Below are 8 point defects in crystals that contain germanium. Their maximum atomic spin moment and gap between filled and empty levels come from calculations with LDA, run in GPAW. A different method, PBEsol, was used to relax the structures first.

| crystal | crystal structure | defect | max. spin moment of an atom (μB) | gap between filled and empty levels (eV) |
|---|---|---|---|---|
| GeSn3O8 | Pmmm | N-doped, cell of 24 atoms | 0.3 | 0.552 |
| Ge3N4 | I-43d | 6.25% C | 0.2 | 0.520 |
| GeO2 | P3_221 | 16.7% Bi | 0.2 | 0.102 |
| LiTaGeO5 | C2/c | Ta vacancy, cell of 31 atoms | 0.5 | 0.032 |
| Si3Ge2SnN8 | C2 | In-doped, cell of 28 atoms | 0.1 | 0.000 |
| SiGe7 | Pmn2_1 | Ge vacancy (site 2 of 7), cell of 31 atoms | 0.0 | 0.000 |
| Si2GeO6 | C2 | Ga-doped, cell of 36 atoms | 0.1 | 0.000 |
| Ge2SiN4 | Cc | N interstitial, cell of 29 atoms | 0.2 | 0.000 |

Of the crystals in the table, 4 contain silicon. These have a mean gap between filled and empty levels of 0.000 eV. The other crystals have a mean of 0.301 eV. On the whole, a larger gap between filled and empty levels goes with a larger maximum atomic spin moment in this table. A few crystals may not follow this. The tendency does not hold everywhere. Take Ge3N4 with 6.25% C and the Ta vacancy in LiTaGeO5. The gap between filled and empty levels of Ge3N4 with 6.25% C is 0.520 eV and that of the Ta vacancy in LiTaGeO5 is 0.032 eV, so Ge3N4 with 6.25% C has the larger gap between filled and empty levels. Even so, the maximum atomic spin moment of Ge3N4 with 6.25% C is smaller than that of the Ta vacancy in LiTaGeO5, 0.2 μB compared with 0.5 μB.